### A look at substitution energy, maximum gap near the Fermi level and change in volume per atom in point defects in crystals that contain sulfur

None of the values below were measured. The substitution energy, maximum gap near the Fermi level and change in volume per atom of these 8 point defects in crystals that contain sulfur were calculated with r2SCAN+rVV10 in the unnamed plane-wave code.

```json
[
  {"crystal": "Zn2Cd2SeS3", "crystal structure": "R3m", "defect": "In-doped, cell of 32 atoms", "substitution energy (eV)": 1.189, "max. gap near the Fermi level (eV)": 1.3, "change in volume (%)": 1.122},
  {"crystal": "ZnHgS2", "crystal structure": "P3m1", "defect": "Cl-doped, cell of 36 atoms", "substitution energy (eV)": 0.020, "max. gap near the Fermi level (eV)": 0.5, "change in volume (%)": 1.083},
  {"crystal": "CuIrGeS4", "crystal structure": "Imma", "defect": "Si-doped, cell of 28 atoms", "substitution energy (eV)": -0.863, "max. gap near the Fermi level (eV)": 0.8, "change in volume (%)": -1.093},
  {"crystal": "CdAg2SiS4", "crystal structure": "Pmn2_1", "defect": "Zn-doped, cell of 32 atoms", "substitution energy (eV)": -0.204, "max. gap near the Fermi level (eV)": 1.6, "change in volume (%)": -1.794},
  {"crystal": "Cu2AgPS4", "crystal structure": "I-42m", "defect": "Hg-doped, cell of 32 atoms", "substitution energy (eV)": 2.167, "max. gap near the Fermi level (eV)": 1.2, "change in volume (%)": 3.785},
  {"crystal": "HgS", "crystal structure": "zinc blende", "defect": "Pb-doped, cell of 32 atoms", "substitution energy (eV)": -0.230, "max. gap near the Fermi level (eV)": 0.4, "change in volume (%)": 1.844},
  {"crystal": "ZnS", "crystal structure": "P6_3mc", "defect": "Co-doped, cell of 32 atoms", "substitution energy (eV)": 1.099, "max. gap near the Fermi level (eV)": 1.7, "change in volume (%)": -0.318},
  {"crystal": "Cu2ZnSnS4", "crystal structure": "I-4", "defect": "Pb-doped, cell of 32 atoms", "substitution energy (eV)": 1.946, "max. gap near the Fermi level (eV)": 0.4, "change in volume (%)": 3.867}
]
```

Pb-doped Cu2ZnSnS4 tops the list for change in volume per atom with 3.867 %, while Zn-doped CdAg2SiS4 comes last with -1.794 %. Where the substitution energy is higher, the change in volume per atom is mostly larger too. Co-doped ZnS and Pb-doped HgS go against this tendency. Co-doped ZnS has the higher substitution energy (1.099 eV against -0.230 eV), yet its change in volume per atom is smaller than that of Pb-doped HgS: -0.318 % compared with 1.844 %. The 3 crystals that contain copper have a mean change in volume per atom of 2.186 %, the others one of 0.387 %.

Energies of the defects, all neutral, are given for atoms exchanged with the pure elements.